Sheets that contain hafnium: minimum direct gap and electron affinity

Below you'll find 13 sheets that contain hafnium with their minimum direct gap and electron affinity. These are calculated values. The method was PBE+D3(BJ), run in the unnamed plane-wave code.

```
crystal                             form  minimum direct gap (eV)  electron affinity (eV)
Hf2Se3S                         2 layers                     0.53                   5.082
HfPt2Se6                        2 layers                     0.83                   4.624
Zr3HfS8                         2 layers                     1.01                   5.356
HfSn2SeS5                   single layer                     1.02                   5.519
Hf3SeS5                         2 layers                     1.04                   5.151
Zr2HfSe6                        3 layers                     1.05                   5.206
ZrHfS4                      single layer                     1.12                   5.267
Zr3Hf2S10                   single layer                     1.13                   5.267
HfSe2      parallel, Se over a deeper Se                     1.41                   5.021
HfSeS                           4 layers                     1.52                   5.098
ZrHfSn2S8                   single layer                     1.54                   5.261
HfS2                            5 layers                     1.83                   5.240
HfBrN                           3 layers                     2.11                   3.977
```

There is no clear link between minimum direct gap and electron affinity among these crystals. HfSn2SeS5 has the largest electron affinity in the table, at 5.519 eV. HfBrN has the smallest, at 3.977 eV. The 9 crystals that contain sulfur have a mean electron affinity of 5.249 eV. The others average 4.707 eV.